For 6 crystals of space group P-62m that contain silicon, we calculated the density, lattice parameter a and density of states near the Fermi level with r2SCAN in VASP, and the results are listed in the table. Unlike the other columns, the mean atomic mass needs no calculation, since the formula alone fixes it.

| crystal | density (g/cm³) | a (Å) | DOS within 0.2 eV of the Fermi level (states/eV per atom) | mean atomic mass (u) |
|---|---|---|---|---|
| YAgSi | 6.2 | 7.038 | 0.1 | 75 |
| ZrReSi | 10.6 | 6.974 | 0.2 | 102 |
| ZrZnSi | 6.2 | 6.753 | 0.3 | 62 |
| Ti3Co3Si2Ge | 6.4 | 5.999 | 0.7 | 50 |
| Ti3Co3Si2Pb | 7.5 | 6.168 | 0.7 | 65 |
| Ti3Co3Si2Sn | 6.6 | 6.083 | 0.7 | 55 |

In most cases, going to a crystal with a larger lattice parameter a brings a lower density of states near the Fermi level. The 3 crystals that contain titanium have a mean lattice parameter a of 6.083 Å. For the others the mean is 6.922 Å.